Calculated net spin moment per atom and degree of spin polarisation near the Fermi level for crystals that contain manganese

For this report, 12 crystals that contain manganese were studied. Their net spin moment per atom and degree of spin polarisation near the Fermi level, as calculated with WC in FLEUR, are shown in the table. For the relaxation of the crystal structures, PBEsol was used, a different method from the one behind these values.

```
crystal	structure	net moment per atom (μB)	degree of spin polarisation (%)
MnFePdPt	Cmmm	1.78	38.48
MnFe3	P4/mmm	1.77	42.11
Mn2Ni5Pt	Pmmm	1.10	15.82
NbMnSi	P-62m	0.21	41.98
MnFeNiPt	P4/mmm	1.74	31.29
Mn2Co3S2	R-3m	1.04	61.42
Mn4AlGa3	Pmmm	1.18	26.81
EuMn2P2	P-3m1	2.07	37.84
V3Mn3Sn2	Amm2	0.36	24.00
Mn5FeGe2	Amm2	1.12	24.52
Mn3Co3Sn2	P-4m2	1.49	51.10
Mn3CoNiPt	P4mm	2.22	21.14
```

In this table, there is no clear relation between the net spin moment per atom and the degree of spin polarisation near the Fermi level. Mn2Co3S2 has the highest degree of spin polarisation near the Fermi level in the table (61.42 %), while the lowest degree of spin polarisation near the Fermi level belongs to Mn2Ni5Pt (15.82 %).